**Table of volume per atom, density and band gap for crystals of space group Cm**

Each of the 8 crystals of space group Cm in this table comes with its volume per atom, density and band gap, as calculated with PBEsol in GPAW.

| crystal | volume per atom (Å³) | density (g/cm³) | band gap (eV) |
|---|---|---|---|
| Hg4SeS3 | 26.4 | 7.7 | 0.00 |
| SiGe6Sn4C | 23.8 | 5.5 | 0.00 |
| Si4GeSnC6 | 11.5 | 4.5 | 0.89 |
| AlGa4As5 | 23.0 | 4.9 | 0.67 |
| Ba2AlGaSi2H2 | 20.3 | 4.4 | 0.47 |
| Ir3Te2Se4 | 20.4 | 10.4 | 0.00 |
| YNb | 23.5 | 6.4 | 0.00 |
| Zn3Al3Sb2AsSe3 | 24.7 | 4.7 | 0.48 |

Look down the table and a trend appears: crystals whose band gap is larger usually have a density that is lower. Not every crystal fits. AlGa4As5 has a band gap of 0.67 eV and Ba2AlGaSi2H2 one of 0.47 eV, so the band gap of AlGa4As5 is larger. Yet the density of AlGa4As5 is higher: 4.9 g/cm³ against 4.4 g/cm³. Split the table in two. The 3 crystals that contain aluminium average 0.54 eV in band gap, the others 0.18 eV.

Not all of these crystals are necessarily real. Calculations of this kind do not show which ones can be made, and a few exist only on paper.